The minimum direct gaps shown here were calculated for 15 crystals of space group Cm with VASP at the HSE06 level. The geometries come from a prior relaxation with PBE+D3(BJ). Mean atomic masses are taken from the formulas, not from the calculations.

| crystal | minimum direct gap (eV) | mean atomic mass (u) |
|---|---|---|
| WMo3S8 | 2.06 | 60.7 |
| MgCdBr2Cl2 | 4.83 | 61.2 |
| Ta2BiPS4O4 | 3.19 | 66.2 |
| W3MoS8 | 1.73 | 75.3 |
| AlAuBr2Cl2 | 2.54 | 75.8 |
| W2MoSe3S3 | 1.83 | 88.5 |
| In6TeSe2S3 | 1.14 | 89.2 |
| W3Se2S4 | 1.72 | 93.1 |
| Sc2BiSbTe2Se4 | 0.89 | 99.2 |
| WMoTe2S2 | 1.73 | 99.9 |
| ScSbTe2Se | 0.78 | 100.2 |
| Ga5InTe6 | 1.31 | 102.4 |
| Bi2Sb2Te3S3 | 0.34 | 114.0 |
| BiSb3Te3Se3 | 0.36 | 119.4 |
| Bi2Sb2Te5Se | 0.20 | 137.8 |

For most crystals, the higher the mean atomic mass, the smaller the minimum direct gap. The trend does not always hold. WMoTe2S2 has a higher mean atomic mass than In6TeSe2S3 (99.9 u against 89.2 u), yet its minimum direct gap is larger: 1.73 eV compared with 1.14 eV. The tendency likewise fails for Ta2BiPS4O4 and WMo3S8. With 66.2 u against 60.7 u, Ta2BiPS4O4 has the higher mean atomic mass, while its minimum direct gap (3.19 eV) is larger than that of WMo3S8 (2.06 eV). MgCdBr2Cl2 and Bi2Sb2Te5Se mark the two ends of the range in minimum direct gap, with 4.83 eV and 0.20 eV. Similar mean atomic mass does not mean similar minimum direct gap: WMo3S8 and MgCdBr2Cl2 have mean atomic masses of 60.7 u and 61.2 u, yet minimum direct gaps of 2.06 eV and 4.83 eV. A mean minimum direct gap of 0.84 eV holds for the 8 crystals that contain tellurium. The rest average 2.56 eV.